**Table of transverse speed of sound and density for elemental crystals**

The transverse speed of sound and density in this table were calculated for 8 elemental crystals with SevenNet-l3i5. The calculations were run in SevenNet.

```
crystal,transverse speed of sound (km/s),density (g/cm³)
Si (diamond),4.59,2.3
Ni (fcc),3.09,9.0
Ir (hcp),2.25,21.9
W (bcc),2.19,18.8
Ti (P6/mmm),1.96,4.7
Mo (bcc),1.81,10.0
Ta (bcc),1.14,16.4
Te (Pm-3m),1.05,6.5
```

For the crystals listed, the density and the transverse speed of sound appear to be unrelated in any clear way. At 4.59 km/s, the transverse speed of sound of Si is the highest listed here. The lowest value, 1.05 km/s, is that of Te.